Table of surface energy and mean nearest-neighbour distance for films that contain tin

The data set covers 8 films that contain tin. For each of them the surface energy and mean nearest-neighbour distance were calculated in SevenNet 0.13.0 with SevenNet-0, and the results are listed in the table.

| crystal | crystal structure | film | surface energy (J/m²) | mean nearest-neighbour distance (Å) |
|---|---|---|---|---|
| SnPb4Se3S2(11-20) | R-3m | 4.3 Å | 0.1 | 2.740 |
| BeSnP2(110) | I-42d | 9.5 Å | 0.7 | 2.251 |
| GeSnO4(001) | P2_1/c | 10.2 Å | 1.2 | 1.889 |
| CaSnO3(10-11) | R-3 | 13.6 Å | 1.2 | 2.098 |
| IrSn(11-20) | NiAs type | 6.1 Å | 1.3 | 2.683 |
| SnO2(001) | Pa-3 | 7.8 Å | 1.3 | 2.043 |
| Mg2SnO4(100) | Pbam | 10.4 Å | 1.4 | 2.034 |
| TiFe2Sn(110) | Heusler | 6.3 Å | 1.7 | 2.546 |

The surface energies do not follow the mean nearest-neighbour distances in any clear way across this set. Among the crystals listed, the largest mean nearest-neighbour distance belongs to SnPb4Se3S2(11-20) (2.740 Å) and the smallest mean nearest-neighbour distance to GeSnO4(001) (1.889 Å).